**Crystals of space group Cmmm that contain lead: lattice parameter a and band gap**

The lattice parameter a and band gap given here for 10 crystals of space group Cmmm that contain lead are computed values. They come from LDA calculations carried out with VASP. The mean atomic mass in the table comes from the formula alone. No calculation was needed for it.

```
crystal     mean atomic mass (u)  a (Å)  band gap (eV)
Ru3PbO8                    53.20   6.44           0.00
Na3Pb2                     96.67   5.30           0.00
GePbO4                     57.30   6.56           0.00
HfNb2Pb3O9                 75.33   5.72           0.00
HfSn2Pb3O9                 78.77   5.72           2.61
TiPbO4                     53.18   6.74           0.85
Zr2HfPb3O9                 75.10   5.80           2.36
SrZr2PbO6                  57.33   8.03           2.85
Sr2CaPb3O9                 65.39   5.93           0.00
Ti2SnPb3O9                 65.34   5.57           2.26
```

- Of all crystals listed, SrZr2PbO6 has the largest lattice parameter a (8.03 Å). Na3Pb2 has the smallest lattice parameter a (5.30 Å).
- The lattice parameter a generally decreases with increasing mean atomic mass. This holds for most, though not necessarily all, of the crystals.
- Compare Zr2HfPb3O9 with Ti2SnPb3O9. The mean atomic mass is 75.10 u for Zr2HfPb3O9 and 65.34 u for Ti2SnPb3O9. The lattice parameter a, however, is 5.80 Å for Zr2HfPb3O9 and 5.57 Å for Ti2SnPb3O9, so that of Zr2HfPb3O9 is larger.